Table of mean nearest-neighbour distance and band gap for single layers

VASP was used with LDA to calculate the mean nearest-neighbour distance and band gap of the 12 single layers tabulated below.

<table>
<tr><th>crystal</th><th>mean nearest-neighbour distance (Å)</th><th>band gap (eV)</th></tr>
<tr><td>PbIBr</td><td>3.05</td><td>2.225</td></tr>
<tr><td>TaWTe4</td><td>2.75</td><td>0.000</td></tr>
<tr><td>Mg4I3Br5</td><td>2.70</td><td>3.812</td></tr>
<tr><td>SnPb3Se2S2</td><td>2.69</td><td>1.192</td></tr>
<tr><td>Sb4Te3S3</td><td>2.67</td><td>0.582</td></tr>
<tr><td>GeBi2S4</td><td>2.67</td><td>0.000</td></tr>
<tr><td>Zr2TiSe6</td><td>2.57</td><td>0.000</td></tr>
<tr><td>Sb4SeS5</td><td>2.51</td><td>1.125</td></tr>
<tr><td>MgCl2</td><td>2.47</td><td>6.046</td></tr>
<tr><td>ScCuAsCl</td><td>2.42</td><td>0.000</td></tr>
<tr><td>W3TeS5</td><td>2.42</td><td>1.812</td></tr>
<tr><td>GaS</td><td>2.31</td><td>2.493</td></tr>
</table>

Sorting by band gap does not bring the values of mean nearest-neighbour distance into any recognisable order. Across the set, mean nearest-neighbour distance ranges from 2.31 Å for GaS to 3.05 Å for PbIBr.